For 15 crystals of space group P3m1 I calculated the effective hole mass, band gap and effective electron mass with PW91, using FLEUR MaX-R8.1. The results are in the table. I used structures that had been relaxed beforehand with PBEsol. The mean atomic mass did not need a calculation and simply followed from the chemical formula.

```
crystal	hole mass (mₑ)	band gap (eV)	mean atomic mass (u)	electron mass (mₑ)
InAlSb2	0.09	0.41	96	0.04
GaInN2	0.16	0.36	53	0.06
ZnHgS2	0.20	0.46	83	0.07
Zn2TeSe	0.22	0.54	84	0.09
Al2InSbP2	0.22	0.53	59	0.12
Al3As2P	0.28	1.40	44	0.33
InBN2	0.39	0.84	38	0.18
MgZnPbS3	0.40	0.71	66	0.28
InAlN2	0.42	1.00	42	0.15
MgZnCd2S4	0.46	1.63	55	0.18
ZnPbTeSe	0.46	0.55	120	0.31
MgZn2CdO4	0.57	0.50	41	0.17
HgPbS2	0.66	0.70	118	0.20
AlBN2	0.84	4.25	16	0.50
LaLuO3	1.27	4.11	72	1.22
```

- The smallest effective electron mass belonged to InAlSb2 (0.04 mₑ) and the largest effective electron mass to LaLuO3 (1.22 mₑ).
- There was a general tendency for a larger band gap to go with a larger effective electron mass.
- One exception was InAlN2: its band gap was larger than that of ZnPbTeSe (1.00 eV against 0.55 eV), yet its effective electron mass was smaller (0.15 mₑ against 0.31 mₑ).